We calculated defect formation energy and maximum gap near the Fermi level for 12 point defects in crystals that contain germanium with PBE, using VASP. The table gives the results.

```
crystal,crystal structure,defect,defect formation energy (eV),max. gap near the Fermi level (eV)
HfGeO4,Cmmm,"Li interstitial, cell of 25 atoms",-0.525,1.714
CsRbGeF6,F-43m,"Cs-on-Rb antisite, cell of 36 atoms",-0.092,5.995
Si7Ge,P-43m,"Si-on-Ge antisite, cell of 32 atoms",-0.060,0.504
SiGe,Cm,"Ge-on-Si antisite (site 2 of 6), cell of 36 atoms",-0.046,0.513
GeS2,I-42d,"S vacancy, cell of 23 atoms",0.845,1.636
GeSe2,I-42d,"Ge-on-Se antisite, cell of 24 atoms",2.039,1.054
Si5Ge,P3m1,"Si vacancy (site 4 of 10), cell of 47 atoms",2.794,0.359
GeSiC2,P-4m2,"Si-on-C antisite, cell of 32 atoms",2.899,0.864
Mg4SiGeO8,P3m1,"Ge-on-Mg antisite (site 1 of 2), cell of 28 atoms",5.157,2.103
Si2GeN4,Cc,"N-on-Ge antisite, cell of 28 atoms",6.863,0.688
Si3Ge2SnN8,Pm,"Ge vacancy (site 1 of 2), cell of 27 atoms",8.150,1.393
Mg2GeSnO6,R3,"Sn vacancy, cell of 39 atoms",9.819,2.228
```

Across these crystals, the defect formation energy gives no clear indication of the maximum gap near the Fermi level.

The defects are neutral, and their energies are for atoms exchanged with the pure elements.